The table lists the mean nearest-neighbour distance and density of 16 crystals that contain niobium, calculated with optPBE-vdW in VASP 6.6.1.

| crystal | mean nearest-neighbour distance (Å) | density (g/cm³) |
|---|---|---|
| NbSe2 (R3m) | 2.6284 | 5.99 |
| KNbO3 (R3m) | 2.0808 | 4.47 |
| NbW (Fd-3m) | 2.8075 | 13.49 |
| NbS2 (R3m) | 2.4942 | 4.29 |
| NbSnS4 (P2/m) | 2.5173 | 4.10 |
| NbO2 (R3m) | 2.0892 | 5.41 |
| Ta3NbS8 (R3m) | 2.4885 | 6.06 |
| HfNbN2 (P6_3/mmc) | 2.2459 | 10.98 |
| Nb3SeS5 (R3) | 2.5035 | 4.64 |
| NbN (NiAs type) | 2.2221 | 8.20 |
| TaNbS4 (Pm) | 2.4852 | 5.47 |
| NbS2 (CdI2 type) | 2.4949 | 4.31 |
| Nb5Se3S (Cm) | 2.6137 | 7.20 |
| NbF4 (I4/mmm) | 1.9590 | 4.09 |
| TaNbBi2O8 (P2) | 2.0189 | 8.26 |
| TaNb3S8 (R3m) | 2.4825 | 4.88 |

The mean nearest-neighbour distance ranges from 1.9590 Å for NbF4 to 2.8075 Å for NbW. The mean nearest-neighbour distance does not follow the density in any clear way here.